## Crystals of space group C2/m: formation energy and density of states near the Fermi level

We report the formation energy and density of states near the Fermi level of 10 crystals of space group C2/m, calculated at the PBE level with GPAW 26.7.0.

| crystal | formation energy (eV/atom) | DOS within 0.2 eV of the Fermi level (states/eV per atom) |
|---|---|---|
| CuAu4 | −0.01 | 0.3 |
| Mn4AlGaB4 | −0.37 | 0.5 |
| IrTe2 | −0.29 | 0.2 |
| CrMoB8 | −0.22 | 0.1 |
| Al4Cu | −0.05 | 0.4 |
| NbMo2Si6 | −0.48 | 0.3 |
| AlCo2CuO4 | −0.98 | 0.3 |
| TaNb3C2N2 | −0.85 | 0.4 |
| In2Ni3Sb2 | −0.19 | 0.5 |
| Cd5Te4Se | −0.31 | 0.3 |

We find the lowest formation energy for AlCo2CuO4, −0.98 eV/atom, and the highest for CuAu4, −0.01 eV/atom. We see no systematic dependence of formation energy on density of states near the Fermi level here.